## Calculated effective electron mass, formation energy, mean nearest-neighbour distance and effective hole mass of crystals that contain tellurium

The values in this table are calculated effective electron mass, formation energy, mean nearest-neighbour distance and effective hole mass for 10 crystals that contain tellurium, obtained with PBEsol as implemented in VASP.

```
crystal,electron mass (mₑ),formation energy (eV/atom),mean nearest-neighbour distance (Å),hole mass (mₑ)
Zn4TeSeS2 (Cm),0.13,-0.62,2.3810,0.3
MgZn5Te3Se3 (P3m1),0.10,-0.55,2.5164,0.3
Zn5Te2Se2S (R3m),0.09,-0.54,2.4558,0.2
Y2TeSe2 (I-4m2),0.22,-1.48,2.7853,1.0
LiScTe2 (R3m),2.55,-0.89,2.7073,1.1
Li2ZrTeO6 (R3),0.79,-2.22,1.9572,2.6
MgTe (rock salt),0.21,-0.82,2.9534,0.4
ZnCd4Te4Se (R3m),0.05,-0.40,2.7039,0.1
BaAgTeF (P4/nmm),0.25,-2.00,2.7471,0.4
Mg2ZnHg2Te5 (Cm),0.07,-0.45,2.7298,0.2
```

Where the effective hole mass is larger, the effective electron mass is mostly larger too. Compare Y2TeSe2 and BaAgTeF: the effective hole mass is 1.0 mₑ for Y2TeSe2 and 0.4 mₑ for BaAgTeF, while the effective electron mass is 0.22 mₑ and 0.25 mₑ. So the crystal with the larger effective hole mass here has the smaller effective electron mass. The effective electron mass is largest for LiScTe2 (2.55 mₑ) and smallest for ZnCd4Te4Se (0.05 mₑ).

Some of these crystals exist only on paper. Calculations like these do not show whether they can be made.